We use VASP with OFR2 to calculate the density and volume per atom of 11 crystals that contain chromium. The table shows the results. Unlike the other columns, the mean atomic mass is not a calculated result but follows from the formula.

| crystal | structure | mean atomic mass (u) | density (g/cm³) | volume per atom (Å³) |
|---|---|---|---|---|
| Cr2N | P-31m | 39.3 | 6.9 | 9.483 |
| Ti2Cr2C3 | C2/m | 33.7 | 5.4 | 10.356 |
| CrNi4 | I4/m | 57.4 | 9.2 | 10.389 |
| Cr2Al2C3 | C2/m | 27.7 | 4.4 | 10.390 |
| Cr2Mo2C3 | C2/m | 47.4 | 7.5 | 10.498 |
| VCrNi8 | P4/m | 57.2 | 9.0 | 10.542 |
| V2CrFe | Heusler | 52.4 | 7.5 | 11.609 |
| NbCr2 | cubic Laves | 65.6 | 8.1 | 13.466 |
| Nb2Cr3Mo | R-3m | 73.0 | 8.4 | 14.348 |
| NbCrMo | Imma | 80.3 | 8.8 | 15.200 |
| Nb2CrMo3 | R-3m | 87.6 | 9.1 | 16.027 |

The mean atomic mass and the volume per atom mostly rise together: a higher mean atomic mass usually comes with a larger volume per atom. Cr2N does not follow this trend. Its mean atomic mass is higher than that of Cr2Al2C3 (39.3 u against 27.7 u), but its volume per atom is smaller (9.483 Å³ against 10.390 Å³). Of all the crystals here, Nb2CrMo3 shows the largest volume per atom, at 16.027 Å³, while Cr2N shows the smallest volume per atom, at 9.483 Å³.